## The mean nearest-neighbour distance and band gap of films with (010) faces

The table below lists the mean nearest-neighbour distance and band gap of 18 films with (010) faces, as calculated with r2SCAN in VASP 6.6.1.

```
crystal         crystal structure    film  mean nearest-neighbour distance (Å)  band gap (eV)
AgAu3Pd2(010)                C2/m  12.8 Å                                2.800           0.00
Pb5Se2S3(010)                Immm  12.2 Å                                2.773           1.56
CaCl2(010)                   Pnnm   6.5 Å                                2.671           6.04
HfPtSi(010)                  Pnma   7.8 Å                                2.512           0.00
TaNbP2(010)                    Pc  18.7 Å                                2.501           0.00
PdRuGe2(010)               Pmn2_1  11.6 Å                                2.486           0.00
AlGa3As3P(010)                 Cm   7.9 Å                                2.386           1.40
YScInN3(010)                 Imm2   9.4 Å                                2.277           1.66
TaNbN2(010)                  Pmm2  10.3 Å                                2.164           0.00
Ag2PdO2(010)                 Immm   9.1 Å                                2.143           0.00
HfTiN2(010)                  Pmmn   4.4 Å                                2.128           0.00
Sc4AlN5(010)                 Immm   4.4 Å                                2.106           1.21
Nb3CN2(010)                  Amm2  18.3 Å                                2.069           0.00
Mg2TaN3(010)                 C2/m   4.6 Å                                2.067           0.00
Ti3MoN2(010)                 Imm2   6.2 Å                                2.014           0.00
ZrO2(010)                  P2_1/c   5.2 Å                                1.980           2.65
YNiC2(010)                   Amm2   6.7 Å                                1.794           0.00
AlBN2(010)                     Cm   6.7 Å                                1.545           2.49
```

Across these crystals, the band gap varied without any evident pattern with respect to the mean nearest-neighbour distance. For Ti3MoN2(010) and ZrO2(010), the mean nearest-neighbour distance was close (2.014 Å and 1.980 Å), whereas the band gap was not: 0.00 eV for Ti3MoN2(010) and 2.65 eV for ZrO2(010). Of the crystals in the table, AgAu3Pd2(010) had the largest mean nearest-neighbour distance, at 2.800 Å, and AlBN2(010) the smallest, at 1.545 Å.